Exercise: comparing density of states near the Fermi level, maximum shift of a host atom and defect formation energy across point defects in crystals that contain gold

The table below lists the density of states near the Fermi level, maximum shift of a host atom and defect formation energy of 6 point defects in crystals that contain gold, all calculated with PBE in VASP.

```
crystal     crystal structure                                             defect  DOS within 0.4 eV of the Fermi level (states/eV per atom)  max. shift of a host atom (Å)  defect formation energy (eV)
Au2PbP2                  Cmcm                        P vacancy, cell of 29 atoms                                                      0.321                            2.0                           1.9
AuSn                NiAs type                   B interstitial, cell of 33 atoms                                                      0.380                            1.0                           2.7
KAu4Sn2                I4/mcm                   K interstitial, cell of 29 atoms                                                      0.326                            0.7                           0.7
BaTaAl4Au4               P4mm  Au-on-Al antisite (site 2 of 3), cell of 30 atoms                                                      0.497                            0.5                           0.3
CoAuAs2                 P-3m1                Au-on-Co antisite, cell of 36 atoms                                                      0.633                            0.2                           1.3
MnAlAu2               Heusler                       Au vacancy, cell of 31 atoms                                                      0.419                            0.1                           0.9
```

Looking down the maximum shift of a host atom column, the largest value belongs to the P vacancy in Au2PbP2 (2.0 Å) and the smallest to the Au vacancy in MnAlAu2 (0.1 Å). If we order the crystals by density of states near the Fermi level, the maximum shift of a host atom mostly falls along the list. Not every pair follows this. Although the B interstitial in AuSn has a higher density of states near the Fermi level than the K interstitial in KAu4Sn2 (0.380 states/eV per atom against 0.326 states/eV per atom), its maximum shift of a host atom is larger (1.0 Å against 0.7 Å). The defects are neutral, and their energies are for atoms exchanged with the pure elements.